# Table: density, formation energy and volume per atom for crystals that contain silicon

For 11 crystals that contain silicon we list here the density, formation energy and volume per atom, which were obtained from calculations with PET-OMat-S, carried out in UPET 0.3.1. A note on the mass column. No calculation is needed for it. It comes from the chemical formula alone.

| crystal | structure | mean atomic mass (u) | density (g/cm³) | formation energy (eV/atom) | volume per atom (Å³) |
|---|---|---|---|---|---|
| Mg7CdSi4 | P-43m | 32.91 | 2.5 | -0.1056 | 21.56 |
| Si5Ge | P3m1 | 35.51 | 2.8 | 0.0102 | 20.89 |
| SrSi2 | CdI2 type | 47.93 | 3.4 | -0.3586 | 23.59 |
| Mn3Si | Fm-3m | 48.22 | 7.2 | -0.3752 | 11.09 |
| CoPd2Si6 | I4/mmm | 48.92 | 5.4 | -0.2996 | 14.97 |
| ZrCo6Si4Ge2 | P3m1 | 54.03 | 7.2 | -0.5170 | 12.44 |
| ZrMoSi3Ge | Amm2 | 57.34 | 6.2 | -0.3086 | 15.40 |
| ZrNi6Si3Ge3 | P-6m2 | 57.35 | 7.3 | -0.4184 | 13.00 |
| NiPdSiGe | Pmn2_1 | 66.46 | 7.7 | -0.3849 | 14.41 |
| PdSi | Pmmn | 67.25 | 7.7 | -0.4912 | 14.44 |
| Ni3Pt5Si7Ge | Pm | 88.79 | 10.3 | -0.5644 | 14.37 |

There is a trend here. As the volume per atom goes up, the formation energy tends to go up too. Expect some exceptions. Here is a case that breaks the rule. PdSi has a volume per atom of 14.44 Å³, Mn3Si one of 11.09 Å³. So the volume per atom is larger for PdSi. Its formation energy is -0.4912 eV/atom, though, and that is lower than -0.3752 eV/atom for Mn3Si. For SrSi2 the volume per atom is 23.59 Å³. No crystal in the table goes above that. For Mn3Si it is 11.09 Å³, and none goes below.

These results say nothing about whether each crystal can be made. A few of them are known only on paper.